The table below lists the ionisation energy, electron affinity and minimum direct gap of 13 films that contain phosphorus, calculated with r2SCAN+D3(BJ) in VASP. The relaxation of the structures was done separately, with PBEsol, before these calculations.

```
crystal,crystal structure,film,ionisation energy (eV),electron affinity (eV),minimum direct gap (eV)
Sr2PH(11-20),P3m1,8.8 Å,3.3,1.731,1.63
In2BiP(110),–,"8 Å, Bi at the surface",3.7,3.387,0.39
In3SbP2(100),Imm2,8.6 Å,5.2,3.811,1.51
Cd4BiPCl2(11-20),–,"9 Å, Bi at the surface",4.9,3.922,0.99
Al2InAsP2(100),Imm2,8.0 Å,5.7,4.095,1.90
Cd4SbPCl2(11-20),–,"9 Å, Sb at the surface",5.2,4.142,1.08
Cd4AsPCl2(11-20),–,"9 Å, As at the surface",5.4,4.203,1.18
Cd2PCl(11-20),–,"9 Å, P at the surface",5.5,4.270,1.23
Al3As2P(11-20),P3m1,7.9 Å,5.8,4.279,1.70
Al6As5P(010),Cm,18.0 Å,5.7,4.413,1.79
AlP(110),zinc blende,11.6 Å,6.0,4.453,1.99
Ag3SnP7(010),P2_1/m,16.5 Å,5.3,4.924,0.35
BP(110),zinc blende,16.0 Å,5.7,5.050,1.77
```

As a rule, a larger minimum direct gap goes with a higher ionisation energy in this table, with some exceptions. This does not hold for Sr2PH(11-20) and Ag3SnP7(010). Although Sr2PH(11-20) has a larger minimum direct gap, 1.63 eV against 0.35 eV, its ionisation energy of 3.3 eV is lower than the 5.3 eV of Ag3SnP7(010).